### Calculated band gaps for crystals of space group P3m1 that contain oxygen

For 9 crystals of space group P3m1 that contain oxygen, the table reports the band gaps, computed at the LDA level in CP2K. Prior to these calculations, all structures had been relaxed using PBEsol. Unlike the other columns, the mean atomic mass is obtained from the formula alone. The band gaps in this set were obtained with LDA, which usually gives values smaller than those measured.

```
crystal	mean atomic mass (u)	band gap (eV)
LaYO3	55.16	3.9
Zn4SiGeO8	35.02	1.8
MgSnO2	43.75	1.0
Cd4SiGeO8	48.45	0.9
MgZn7O8	38.12	0.8
MgZn4CdO6	41.19	0.3
Mg2Zn3Cd3O8	44.37	0.2
ZnCdO2	52.45	0.0
Zn3SnO4	47.36	0.0
```

Of the crystals listed, 6 contain zinc. Their mean band gap is 0.5 eV, against 1.9 eV for the remainder. No systematic connection between the band gap and the mean atomic mass is apparent in these data.